## Table of change in volume per atom and distance to the site's neighbours for vanadium-doped crystals

We ran r2SCAN calculations in the unnamed code for 20 vanadium-doped crystals. The table shows the resulting change in volume per atom and distance to the site's neighbours.

| crystal | crystal structure | defect | change in volume (%) | mean distance to neighbours (Å) |
|---|---|---|---|---|
| TaTe4 | P4/mcc | V-doped, cell of 40 atoms | -0.15 | 2.845 |
| Al5Mo | P6_322 | V-doped, cell of 36 atoms | -0.23 | 2.759 |
| W2B | I4/mcm | V-doped, cell of 24 atoms | -0.87 | 2.734 |
| Ti2MoSi6 | C222 | V-doped, cell of 36 atoms | -0.47 | 2.617 |
| W3Si5Ge | Fmm2 | V-doped, cell of 27 atoms | -0.62 | 2.594 |
| TiAlRu2 | Heusler | V-doped, cell of 32 atoms | -0.54 | 2.583 |
| GaCuSe2 | I-42d | V-doped, cell of 40 atoms | 1.35 | 2.515 |
| Ge | diamond | V-doped, cell of 54 atoms | 0.41 | 2.468 |
| SiGe | zinc blende | V-doped, cell of 54 atoms | 0.55 | 2.451 |
| HfTa2C3 | Immm | V-doped, cell of 30 atoms | -0.93 | 2.228 |
| Ta2NbC3 | P-3m1 | V-doped, cell of 24 atoms | -1.41 | 2.201 |
| TiNb3N4 | Imm2 | V-doped, cell of 32 atoms | -0.61 | 2.175 |
| Zr2HfTiO8 | I-42m | V-doped, cell of 60 atoms | -1.24 | 2.106 |
| SiC | R3m | V-doped, cell of 70 atoms | 0.56 | 1.969 |
| Ge2SnO6 | C2/c | V-doped, cell of 36 atoms | -1.05 | 1.960 |
| MgTi2O5 | Cmcm | V-doped, cell of 48 atoms | -0.26 | 1.958 |
| TiZnO3 | R-3 | V-doped, cell of 40 atoms | -0.36 | 1.951 |
| CaTiO3 | Pnma | V-doped, cell of 40 atoms | -0.34 | 1.934 |
| TiH2 | fluorite | V-doped, cell of 24 atoms | -1.82 | 1.843 |
| K3NaSe2O8 | P-3m1 | V-doped, cell of 42 atoms | 0.71 | 1.706 |

Knowing the distance to the site's neighbours tells little about the change in volume per atom here.